## Table of density, mean nearest-neighbour distance and formation energy for crystals that contain antimony

For 13 crystals that contain antimony, the table gives the density, mean nearest-neighbour distance and formation energy as calculated with PBE in CP2K 2026.2. Unlike the other columns, the mean atomic mass is taken from the formula.

\begin{tabular}{lrrrrr}
\hline
crystal & structure & mean atomic mass (u) & density (g/cm³) & mean nearest-neighbour distance (Å) & formation energy (eV/atom) \\
\hline
Ga3SbAs2 & Imm2 & 80 & 5.115 & 2.5280 & -0.2819 \\
AlGaIn2Sb4 & P3m1 & 102 & 5.022 & 2.7667 & -0.1356 \\
Ga3Sb2P & P3m1 & 81 & 4.938 & 2.5424 & -0.1961 \\
CsK3Cd2Hg2Sb4 & P2/m & 114 & 4.918 & 3.1793 & -0.3825 \\
Ga4SbAs2P & Cm & 73 & 4.884 & 2.4655 & -0.2993 \\
Ga2InSbP2 & Imm2 & 73 & 4.728 & 2.4775 & -0.2590 \\
Ga2In2SbP3 & Cmm2 & 73 & 4.652 & 2.5122 & -0.2461 \\
Al3In2Sb2As3 & Cm & 78 & 4.523 & 2.5741 & -0.2605 \\
GaSb2P3 & P-6m2 & 68 & 4.300 & 2.6159 & 0.2324 \\
TaSbS8 & P422 & 56 & 4.178 & 2.2497 & -0.2332 \\
Al4SbAs3 & Cm & 57 & 3.737 & 2.5080 & -0.4058 \\
Al2GaSbP2 & P3m1 & 51 & 3.553 & 2.4351 & -0.3649 \\
NaMgSb & P4/nmm & 56 & 3.292 & 3.0251 & -0.5015 \\
\hline
\end{tabular}

Crystals with a higher density mostly have a higher mean atomic mass as well. Ga3SbAs2 and CsK3Cd2Hg2Sb4 are an exception. With 5.115 g/cm³ against 4.918 g/cm³, Ga3SbAs2 has the higher density, yet its mean atomic mass of 80 u is lower than the 114 u of CsK3Cd2Hg2Sb4. The lower density of CsK3Cd2Hg2Sb4 comes from its larger volume per atom: 38.36 Å³, against 26.01 Å³ for Ga3SbAs2. This outweighs its heavier atoms. CsK3Cd2Hg2Sb4 (4.918 g/cm³) and Ga4SbAs2P (4.884 g/cm³) hardly differ in density, but their mean atomic mass is 114 u and 73 u.

Whether every one of these crystals can actually be made is not settled by such calculations. Some exist only on paper.